# Crystals of space group Cm that contain nitrogen, calculated band gaps

This page collects calculated band gaps for 11 crystals of space group Cm that contain nitrogen. The calculations were carried out in GPAW at the MS2 level. The calculations were done on structures that had previously been relaxed with r2SCAN. The mean atomic mass column is obtained from the formula alone, not from the calculations.

\begin{tabular}{lrr}
\hline
crystal & mean atomic mass (u) & band gap (eV) \\
\hline
Ga3InN4 & 48 & 1.02 \\
YScAlN3 & 34 & 0.70 \\
Al3SbPN & 41 & 0.00 \\
YScGa4N6 & 41 & 2.80 \\
AlGa6InN8 & 42 & 1.69 \\
AlIn3N4 & 53 & 0.40 \\
Sc3AlIn2N6 & 40 & 1.67 \\
Y3AlN4 & 44 & 1.93 \\
Sc3Al2InN6 & 32 & 1.59 \\
Ga3AlN4 & 37 & 2.57 \\
ScInN2 & 47 & 1.80 \\
\hline
\end{tabular}

In this table, mean atomic mass and band gap do not appear to be related in any clear way.